The following table gives band gap and mean nearest-neighbour distance for 7 films that contain oxygen. These are calculated values, obtained with the unnamed code at the r2SCAN+D3(BJ)-ATM level.

| crystal | crystal structure | film | band gap (eV) | mean nearest-neighbour distance (Å) |
|---|---|---|---|---|
| Al2SiGeO7(010) | Cm | 7.8 Å | 3.7 | 1.7122 |
| SiGeO4(100) | Cmmm | 12.3 Å | 3.8 | 1.7617 |
| MgZn2O3(11-20) | P3m1 | 8.2 Å | 2.2 | 1.9122 |
| ScHfTaO6(100) | P4_2nm | 9.6 Å | 4.2 | 1.9508 |
| MgSnO3(11-20) | R-3 | 5.3 Å | 2.6 | 1.9928 |
| LaTiO3(100) | Pnma | 5.6 Å | 0.0 | 2.0050 |
| Ba6NO3F2(010) | C2/m | 11.7 Å | 0.0 | 2.6015 |

The data suggest that the mean nearest-neighbour distance is generally smaller for crystals with a larger band gap. This does not hold for every pair. ScHfTaO6(100) has the larger band gap (4.2 eV against 3.7 eV for Al2SiGeO7(010)), yet its mean nearest-neighbour distance is larger: 1.9508 Å against 1.7122 Å. For mean nearest-neighbour distance, the extremes are Ba6NO3F2(010) at 2.6015 Å and Al2SiGeO7(010) at 1.7122 Å, the former being the largest and the latter the smallest in the table.